**Results for crystals of four elements: mean nearest-neighbour distance and density**

For 19 crystals of four elements, we calculated the mean nearest-neighbour distance and density with MACE-MPA-0, using MACE 0.3.16. The results are collected in the table below. Unlike the calculated values, the mean atomic mass comes from the formula rather than from the calculations.

| crystal | mean nearest-neighbour distance (Å) | mean atomic mass (u) | density (g/cm³) |
|---|---|---|---|
| SrCaC2O6 (R-3) | 1.532 | 24.8 | 3.01 |
| Sc2Al3B3N8 (Pm) | 1.723 | 19.7 | 3.43 |
| BaTi2SnO6 (Amm2) | 1.997 | 44.8 | 5.52 |
| CaZrMoO6 (P312) | 2.026 | 35.9 | 4.23 |
| Ti4Cr4CN7 (Amm2) | 2.030 | 31.8 | 5.95 |
| Ta2CuHgO6 (R32) | 2.083 | 72.2 | 9.72 |
| Cr2FeSnC (P4/mmm) | 2.115 | 58.1 | 8.00 |
| La2NiSnO6 (P2_1/c) | 2.154 | 55.1 | 6.91 |
| Ba2TaNbO6 (P4/mmm) | 2.224 | 64.5 | 7.52 |
| ScNi6AsP3 (P-6m2) | 2.320 | 51.4 | 6.86 |
| Al2Ga3As4N (R3m) | 2.330 | 57.7 | 4.50 |
| Ni3PdSi3Ge (Pm) | 2.339 | 54.9 | 6.93 |
| HfCoNiSi2 (C2/m) | 2.374 | 70.5 | 8.63 |
| Al2GaAsP2 (P3m1) | 2.395 | 43.4 | 3.33 |
| LaZnSbO (P4/nmm) | 2.573 | 85.5 | 6.62 |
| SrFePdGe2 (I-4m2) | 2.645 | 79.0 | 6.77 |
| ZnPbTeSe (R3m) | 2.679 | 119.8 | 5.77 |
| Ge4SnTe2Se3 (I4mm) | 2.745 | 90.1 | 5.73 |
| YTaW2Mo2 (Imm2) | 2.829 | 138.2 | 12.43 |

The mean nearest-neighbour distance is largest for YTaW2Mo2 (2.829 Å) and smallest for SrCaC2O6 (1.532 Å). Crystals with a higher mean atomic mass mostly show a larger mean nearest-neighbour distance too, although not every pair need follow this. The trend does not hold for Ta2CuHgO6 and Al2GaAsP2. Although the mean atomic mass of Ta2CuHgO6 is higher (72.2 u versus 43.4 u), its mean nearest-neighbour distance (2.083 Å) is smaller than that of Al2GaAsP2 (2.395 Å).